We calculated the mean nearest-neighbour distances for 16 crystals of space group Pmma using PBE in VASP 6.6.1, and the results are gathered in the table. Keep in mind that the mean atomic mass is simply worked out from the formula and is not an output of the calculations.

| crystal | mean nearest-neighbour distance (Å) | mean atomic mass (u) |
|---|---|---|
| TaNbCN | 2.220 | 74.97 |
| HfPdSi2 | 2.574 | 85.27 |
| ZrSiO4 | 1.734 | 30.55 |
| Pd2SiGe | 2.556 | 78.39 |
| PtMo | 2.749 | 145.52 |
| LaZrNO2 | 2.164 | 55.23 |
| LiSbO2 | 2.042 | 40.17 |
| HfSiO4 | 1.728 | 45.10 |
| WMoO5 | 1.904 | 51.40 |
| ScVSi2 | 2.602 | 38.02 |
| HfIrSi2 | 2.559 | 106.72 |
| Sr2ZrHfO6 | 2.180 | 54.09 |
| HfPtSi2 | 2.572 | 107.44 |
| TeSeO6 | 1.838 | 37.82 |
| TiSiO4 | 1.687 | 23.32 |
| Sc2TaNbO8 | 2.010 | 40.98 |

There is a general tendency for a higher mean atomic mass to go with a larger mean nearest-neighbour distance. Do not expect it to hold for every pair. LaZrNO2 runs against this trend. Its mean atomic mass is higher than that of ScVSi2 (55.23 u against 38.02 u), yet its mean nearest-neighbour distance is smaller (2.164 Å against 2.602 Å). A similar mean atomic mass does not guarantee a similar mean nearest-neighbour distance. Compare ScVSi2 (38.02 u, 2.602 Å) with TeSeO6 (37.82 u, 1.838 Å).